Table of calculated maximum zone-centre phonon frequency without LO shift and shear modulus for crystals that contain titanium

The table below lists the maximum zone-centre phonon frequency without LO shift and shear modulus of 15 crystals that contain titanium, calculated at the PET-OMat-S level with UPET 0.3.1.

| crystal | max. phonon at Γ, no LO shift (cm⁻¹) | shear modulus (GPa) |
|---|---|---|
| TiNiBi2Te6 (R3) | 170.98 | 12.2 |
| TiNiWMo (F-43m) | 247.55 | 61.4 |
| TiNi3 (Cu3Au type) | 270.75 | 92.4 |
| TiNbAl2Ru4 (P4/mmm) | 350.65 | 97.5 |
| TiAl3Cu (P3m1) | 355.68 | 46.2 |
| Ti3CoSi8 (Pm-3m) | 405.82 | 36.1 |
| LiTiFePt (F-43m) | 452.95 | 40.7 |
| TiCo4Ni3Si4 (Pm) | 458.23 | 62.9 |
| CaTiMn4Si4 (C2/m) | 459.54 | 61.2 |
| Zr5TiN6 (Pmmm) | 536.31 | 130.1 |
| ZrTi2N3 (Immm) | 551.09 | 135.9 |
| Hf2Ti2VN5 (I4mm) | 617.90 | 140.2 |
| TiNb5CN5 (P4mm) | 645.08 | 103.9 |
| Ti2VCN2 (Immm) | 679.58 | 169.3 |
| TiV3Al2C2 (P3m1) | 688.08 | 117.3 |

The highest maximum zone-centre phonon frequency without LO shift in the table is found for TiV3Al2C2, at 688.08 cm⁻¹, and the lowest for TiNiBi2Te6, at 170.98 cm⁻¹. A higher shear modulus is mostly found in crystals whose maximum zone-centre phonon frequency without LO shift is also higher. For Ti3CoSi8 and TiNiWMo the tendency does not hold. With 405.82 cm⁻¹, the maximum zone-centre phonon frequency without LO shift of Ti3CoSi8 is higher than the 247.55 cm⁻¹ of TiNiWMo, yet its shear modulus, 36.1 GPa, is lower than 61.4 GPa. An additional exception appears for LiTiFePt and TiNi3, where the higher maximum zone-centre phonon frequency without LO shift belongs to LiTiFePt (452.95 cm⁻¹, as opposed to 270.75 cm⁻¹) even though the shear modulus of LiTiFePt is lower (40.7 GPa compared with 92.4 GPa). A mean maximum zone-centre phonon frequency without LO shift of 670.91 cm⁻¹ is found for the 3 crystals that contain carbon, against 406.45 cm⁻¹ for the remaining crystals.